Crystals that contain chlorine: band gap, density and volume per atom

For 10 crystals that contain chlorine, the table gives the band gap, density and volume per atom as obtained from rev-vdW-DF2 calculations carried out with VASP. The mean atomic mass in the table is not a result of the calculations but follows directly from the chemical formula.

```
crystal           mean atomic mass (u)  band gap (eV)  density (g/cm³)  volume per atom (Å³)
HCl (Cmc2_1)                      18.2          5.630             1.65                18.349
ZnCl2 (R-3m)                      45.4          4.025             3.55                21.233
NiBrCl (R3m)                      58.0          0.551             4.51                21.341
NaCl (rock salt)                  29.2          5.076             2.20                22.009
LiAuWCl6 (R3)                     66.7          0.000             4.93                22.459
SiSeCl2 (C2/m)                    44.5          0.000             3.19                23.140
Ag2ICl (Amm2)                     94.5          0.000             6.51                24.097
BaMnAsCl (Cm)                     75.7          0.401             4.35                28.872
SnICl (Pnma)                      93.7          2.317             5.00                31.094
HfGeCl6 (R-3m)                    58.0          2.984             2.78                34.627
```

The largest volume per atom in the table belongs to HfGeCl6 (34.627 Å³), the smallest to HCl (18.349 Å³). On the whole, the mean atomic mass is higher where the volume per atom is larger. An exception is found in HfGeCl6 and Ag2ICl, where the crystal with the larger volume per atom, HfGeCl6 (34.627 Å³ against 24.097 Å³), has the lower mean atomic mass, 58.0 u against 94.5 u. One more exception involves SiSeCl2 and NiBrCl. If we compare the two, the volume per atom of SiSeCl2 is larger, 23.140 Å³ against 21.341 Å³. Its mean atomic mass, however, is lower: 44.5 u for SiSeCl2 and 58.0 u for NiBrCl.